Table of maximum gap near the Fermi level, maximum shift of a host atom and outward shift of the neighbours for point defects in crystals that contain aluminium

The values of maximum gap near the Fermi level, maximum shift of a host atom and outward shift of the neighbours in this table are calculated, not measured. They come from PBEsol runs in VASP 6.6.1 for 8 point defects in crystals that contain aluminium.

| crystal | crystal structure | defect | max. gap near the Fermi level (eV) | max. shift of a host atom (Å) | mean outward shift of neighbours (Å) |
|---|---|---|---|---|---|
| Al2Ga3InP6 | Pmm2 | P vacancy (site 6 of 6), cell of 23 atoms | 0.35 | 0.78 | -0.14 |
| GaAl3N4 | P-42m | Ga-on-Al antisite (site 1 of 2), −3% biaxial strain in the (001) plane, cell of 32 atoms | 3.05 | 0.05 | 0.05 |
| LiAlO2 | R-3m | Al vacancy, cell of 51 atoms | 6.16 | 0.12 | 0.12 |
| AlF3 | R-3c | F vacancy, cell of 31 atoms | 4.94 | 0.07 | -0.03 |
| Al2Ga2InAs5 | R3m | As vacancy (next to 1 Ga and 3 In), cell of 29 atoms | 0.39 | 0.52 | -0.33 |
| NaLiAl2O4 | C2/m | Na-on-Li antisite, cell of 32 atoms | 5.56 | 0.07 | 0.04 |
| VAlSe4 | I-4 | V-on-Al antisite, +1.2% biaxial strain in the (001) plane, cell of 30 atoms | 0.26 | 0.14 | -0.08 |
| Al3In5N8 | Cm | N vacancy (site 6 of 8), cell of 31 atoms | 1.26 | 0.31 | 0.04 |

Sorting by maximum gap near the Fermi level roughly sorts by outward shift of the neighbours in the same direction. The match is not exact. Compare the As vacancy in Al2Ga2InAs5 with the V-on-Al antisite in VAlSe4. The maximum gap near the Fermi level of the As vacancy in Al2Ga2InAs5 is larger, at 0.39 eV versus 0.26 eV. Its outward shift of the neighbours, at -0.33 Å versus -0.08 Å, is smaller all the same. Averaged over the 3 crystals that contain indium, the outward shift of the neighbours is -0.14 Å. Averaged over all others, it is 0.02 Å.